CP2K was used to compute the electron affinity, minimum direct gap and ionisation energy of 12 films with (11-20) faces with rev-vdW-DF2. The table collects the results. A separate method, PBEsol, was used earlier to relax the crystal structures.

| crystal | crystal structure | film | electron affinity (eV) | minimum direct gap (eV) | ionisation energy (eV) |
|---|---|---|---|---|---|
| CaScTlN2(11-20) | R3m | 3.4 Å | 2.396 | 0.97 | 3.3 |
| Pb3SeS2(11-20) | P-3m1 | 8.4 Å | 3.427 | 1.24 | 4.6 |
| Al3InSb3As(11-20) | R3m | 17.3 Å | 4.298 | 0.47 | 4.8 |
| ZnSnSbAs(11-20) | R3m | 4.3 Å | 4.300 | 0.98 | 5.0 |
| SiGe3Sn2(11-20) | P3m1 | 4.2 Å, H-capped | 3.294 | 2.06 | 5.1 |
| In5As2P3(11-20) | R3m | 8.4 Å | 4.177 | 1.06 | 5.2 |
| CdHgTeSe(11-20) | R3m | 8.9 Å | 4.525 | 0.78 | 5.3 |
| Al2GaAs2P(11-20) | P3m1 | 7.9 Å | 4.344 | 1.42 | 5.5 |
| Al2AsP(11-20) | R3m | 7.9 Å | 4.483 | 1.61 | 5.8 |
| MgSnN2(11-20) | P3m1 | 3.4 Å | 4.557 | 1.41 | 5.8 |
| Zn3CdHgS5(11-20) | R3m | 7.8 Å | 4.258 | 1.69 | 6.0 |
| NaTaO3(11-20) | R3c | 11.0 Å | 3.724 | 3.07 | 6.8 |

The ionisation energy ranges from 3.3 eV for CaScTlN2(11-20) up to 6.8 eV for NaTaO3(11-20). Sort the crystals by ionisation energy, and the minimum direct gap mostly climbs along with it. CdHgTeSe(11-20) and Pb3SeS2(11-20) go against the trend. The ionisation energy is 5.3 eV for CdHgTeSe(11-20) and 4.6 eV for Pb3SeS2(11-20). But the minimum direct gap is 0.78 eV for CdHgTeSe(11-20) and 1.24 eV for Pb3SeS2(11-20), so it is smaller for CdHgTeSe(11-20).